For 12 films with (11-20) faces, the mean nearest-neighbour distance, minimum direct gap and electron affinity given below were computed with GPAW at the PBE level.

```
crystal            crystal structure   film  mean nearest-neighbour distance (Å)  minimum direct gap (eV)  electron affinity (eV)
ScTaPd2Sn2(11-20)                R3m  4.5 Å                               2.6291                      0.3                   3.919
GeSn2C(11-20)                    R3m  6.0 Å                               2.2127                      0.4                   4.177
CaZn2As2(11-20)                P-3m1  6.3 Å                               2.5897                      0.6                   3.624
Al2InP2N(11-20)                 P3m1  5.6 Å                               2.1793                      0.7                   4.462
GaInSb2(11-20)                   R3m  9.1 Å                               2.7261                      0.8                   3.956
In2AsP(11-20)                   P3m1  8.6 Å                               2.5722                      1.2                   4.024
Li3As(11-20)                  P6/mmm  9.0 Å                               2.4590                      1.3                   2.892
Zn3Te2Se(11-20)                 P3m1  8.5 Å                               2.5294                      1.7                   3.682
Be2Cd2TeS3(11-20)               P3m1  7.8 Å                               2.2732                      1.7                   3.723
AlInAs2(11-20)                   R3m  4.2 Å                               2.4811                      1.8                   3.626
LuYO3(11-20)                    P3m1  3.6 Å                               2.0946                      2.9                   2.008
YBiO3(11-20)                    P3m1  3.8 Å                               2.1486                      3.5                   2.091
```

Of all entries, YBiO3(11-20) shows the largest minimum direct gap, 3.5 eV, whereas the minimum direct gap of ScTaPd2Sn2(11-20), 0.3 eV, is the smallest. The data indicate an inverse tendency: where the electron affinity is larger, the minimum direct gap is mostly smaller. One departure from the trend concerns Al2InP2N(11-20) and ScTaPd2Sn2(11-20): the electron affinity of Al2InP2N(11-20) is larger (4.462 eV versus 3.919 eV), yet its minimum direct gap (0.7 eV) is larger than that of ScTaPd2Sn2(11-20) (0.3 eV). Likewise, In2AsP(11-20) does not follow the trend when compared with CaZn2As2(11-20): its electron affinity is larger (4.024 eV against 3.624 eV), whereas its minimum direct gap, at 1.2 eV, is larger than the 0.6 eV of CaZn2As2(11-20).